For 6 crystals of space group C2/m, we calculated the lattice parameter c, lattice thermal conductivity at 300 K and volume per atom with PET-MAD-S 1.6, using UPET 0.3.1, and collect the results in the following table.

| crystal | c (Å) | lattice thermal conductivity at 300 K (W/(m K)) | volume per atom (Å³) |
|---|---|---|---|
| NbInO4 | 6.97 | 5.8 | 14.280 |
| NbGaO4 | 6.62 | 7.8 | 12.462 |
| Lu2Si2O7 | 4.72 | 8.3 | 12.502 |
| Y2Si2O7 | 4.72 | 9.5 | 13.041 |
| Sc2Si2O7 | 4.69 | 9.7 | 11.519 |
| NbAlO4 | 6.49 | 14.1 | 11.761 |

At the two ends of the range in lattice thermal conductivity at 300 K are NbAlO4, with 14.1 W/(m K), and NbInO4, with 5.8 W/(m K). In most cases, a larger volume per atom goes together with a lower lattice thermal conductivity at 300 K. Y2Si2O7 is an exception to this trend: its volume per atom is larger than that of NbGaO4 (13.041 Å³ against 12.462 Å³), yet its lattice thermal conductivity at 300 K is higher (9.5 W/(m K) against 7.8 W/(m K)).